Crystals of space group R3m: calculated mean nearest-neighbour distance, shear modulus and elastic constant C13

Using PET-OMAD-S in UPET, we computed the mean nearest-neighbour distance, shear modulus and elastic constant C13 of 19 crystals of space group R3m. The table summarizes what came out.

| crystal | mean nearest-neighbour distance (Å) | shear modulus (GPa) | C13 (GPa) |
|---|---|---|---|
| CsGeCl3 | 2.682 | 8.35 | 7.27 |
| CdHgTeS | 2.608 | 12.69 | 31.81 |
| Mg3Hg4Se5S2 | 2.563 | 13.20 | 36.51 |
| Li2Cd4AuPt | 2.745 | 18.16 | 26.97 |
| GePb2C | 2.412 | 18.28 | 38.48 |
| AuSbTeSe | 2.831 | 22.45 | 65.70 |
| Zn3Cd2SeS4 | 2.367 | 24.25 | 42.74 |
| Sn2Pb5Se2S5 | 2.943 | 24.47 | 44.79 |
| Al4In3Sb4As3 | 2.598 | 25.02 | 29.24 |
| Al3GaSb2As2 | 2.517 | 30.45 | 31.11 |
| AlBSb2 | 2.377 | 36.33 | 36.42 |
| Si7Ge | 2.355 | 49.12 | 44.04 |
| B5Sb4As | 2.198 | 71.54 | 47.01 |
| Hf3CN | 2.244 | 102.92 | 100.20 |
| W3Mo4 | 2.716 | 104.27 | 211.36 |
| YSc2InN4 | 2.289 | 112.41 | 95.32 |
| Sc2AlIn2N5 | 2.212 | 120.52 | 88.74 |
| TiTa2NbC4 | 2.194 | 155.53 | 198.99 |
| B2PN | 1.680 | 174.07 | 103.07 |

The highest elastic constant C13 in the table belongs to W3Mo4, and the lowest elastic constant C13 belongs to CsGeCl3. The table shows a positive tendency between elastic constant C13 and shear modulus. A higher elastic constant C13 mostly comes with a higher shear modulus.

AuSbTeSe and AlBSb2 go against this tendency. The elastic constant C13 of AuSbTeSe (65.70 GPa) is higher than that of AlBSb2 (36.42 GPa), yet its shear modulus (22.45 GPa) is lower than the shear modulus of AlBSb2 (36.33 GPa). Group the rows into the 3 crystals that contain carbon and the rest. The first group has a mean elastic constant C13 of 112.56 GPa, the second a mean of 58.88 GPa.

The calculations cover structures regardless of whether they can be made. Some of these crystals exist only on paper.